**Poisson's ratio and mean nearest-neighbour distance for crystals of space group P3m1: calculated values**

For 11 crystals of space group P3m1, the Poisson's ratio and mean nearest-neighbour distance were calculated with PET-OMat-S, using UPET 0.3.1, and are collected in the following table.

| crystal | Poisson's ratio | mean nearest-neighbour distance (Å) |
|---|---|---|
| Lu3ScOs8 | 0.3763 | 2.7453 |
| TiAlIr | 0.3006 | 2.6656 |
| Cd2HgSeS2 | 0.3470 | 2.5963 |
| TiMoSi | 0.4009 | 2.5252 |
| Zn4Te2SeS | 0.2963 | 2.4934 |
| MnCoRu2 | 0.2594 | 2.4828 |
| Al3NiCu | 0.2310 | 2.4385 |
| HfTi3Al2C2 | 0.1942 | 2.3321 |
| Co3SiGe | 0.3480 | 2.3208 |
| B6Sb5P | 0.1818 | 2.1962 |
| Ga3InN4 | 0.2544 | 1.9848 |

A tendency can be seen for the Poisson's ratio to be higher where the mean nearest-neighbour distance is larger. This does not hold for Zn4Te2SeS and Co3SiGe. The mean nearest-neighbour distance of Zn4Te2SeS is larger (2.4934 Å against 2.3208 Å), but its Poisson's ratio is lower, at 0.2963 against 0.3480.